**Density of states near the Fermi level and formation energy of crystals of two elements**

For 7 crystals of two elements, the density of states near the Fermi level and formation energy shown below come from calculations with vdW-DF-cx, run in SIESTA. The mean atomic mass is not a result of the calculations. It follows directly from the chemical formula.

| crystal | structure | DOS within 0.2 eV of the Fermi level (states/eV per atom) | mean atomic mass (u) | formation energy (eV/atom) |
|---|---|---|---|---|
| FeNi | CsCl type | 1.6 | 57 | 0.0952 |
| Co2Rh | CdI2 type | 1.4 | 74 | 0.0876 |
| FeRu | CsCl type | 1.3 | 78 | 0.1913 |
| RuMo | P-3m1 | 0.9 | 99 | 0.1220 |
| PtGe | NiAs type | 0.5 | 134 | -0.3531 |
| Al3Ni2 | P4/mmm | 0.4 | 40 | -0.5114 |
| MoP2 | Cmc2_1 | 0.2 | 53 | -0.5994 |

Where the density of states near the Fermi level is higher, the formation energy is mostly higher too. The tendency has exceptions, among them FeNi and FeRu. Although the density of states near the Fermi level of FeNi is higher, at 1.6 states/eV per atom against 1.3 states/eV per atom, its formation energy is lower: 0.0952 eV/atom against 0.1913 eV/atom. Looking at density of states near the Fermi level alone, FeNi leads with 1.6 states/eV per atom, and MoP2 trails with 0.2 states/eV per atom.